Table of crystals that contain zirconium with their Debye temperature, density, Young's modulus and elastic constant C11

The table lists the Debye temperature, density, Young's modulus and elastic constant C11 of 15 crystals that contain zirconium, calculated with PET-OMAD-S in UPET 0.3.1.

```
crystal       structure  elastic Debye temperature (K)  density (g/cm³)  Young's modulus (GPa)  C11 (GPa)
ZrNbB4           P6/mmm                            847             6.60                  461.5      514.1
YZr3B8           P6/mmm                            854             5.94                  445.2      481.8
ZrTi2CN2         I4/mmm                            775             5.98                  391.1      441.4
Zr2TaC2N          P-3m1                            590             9.45                  387.9      443.9
ZrHfN2         I4_1/amd                            540            10.68                  367.1      560.4
ZrC           rock salt                            648             6.74                  351.3      493.0
YZrN2              R-3m                            645             6.74                  341.9      372.9
ZrW3N4            Pm-3m                            440            13.97                  311.7      648.6
Zr3Ge3N8           R-3m                            624             6.06                  283.8      373.6
ZrHf2N2            R-3m                            420            11.47                  269.3      350.1
ZrS             WC type                            510             5.93                  232.3      228.1
ZrWN             P4/nmm                            298            11.46                  142.6      288.4
Zr2Pd12Si3Ge        P-6                            272            10.11                  110.7      243.8
ZrPd4Si             P-6                            266             9.93                  106.2      240.3
Na2ZrWS4          P-6m2                            334             5.15                   91.7      129.8
```

The lowest Young's modulus belongs to Na2ZrWS4 (91.7 GPa), the highest Young's modulus to ZrNbB4 (461.5 GPa). As a rule, the Debye temperature is higher where the Young's modulus is higher. The tendency does not hold for Zr2TaC2N and ZrC. Although Zr2TaC2N has a higher Young's modulus (387.9 GPa against 351.3 GPa), its Debye temperature is lower than that of ZrC (590 K against 648 K). The 3 crystals that contain tungsten have a mean Young's modulus of 182.0 GPa, the others a mean of 312.4 GPa.